# Band gaps across crystals of space group P4/nmm that contain oxygen

This page collects 6 crystals of space group P4/nmm that contain oxygen together with their band gaps, which we calculated with LDA using GPAW. Structure relaxation was done separately with r2SCAN before the calculations shown here. Unlike the other columns, the mean atomic mass comes straight from the formula rather than from the calculations.

```
crystal    band gap (eV)  mean atomic mass (u)
CuBiTeO              0.0                   104
CuBiSeO              0.1                    92
ZrTeO                0.5                    78
ZrSeO                0.8                    62
KSrZrNbO6            1.0                    41
YOF                  4.8                    41
```

YOF shows the largest band gap in this set, 4.8 eV, and CuBiTeO the smallest, 0.0 eV. On the whole, the mean atomic mass runs against the band gap: where the band gap is larger, the mean atomic mass tends to be lower.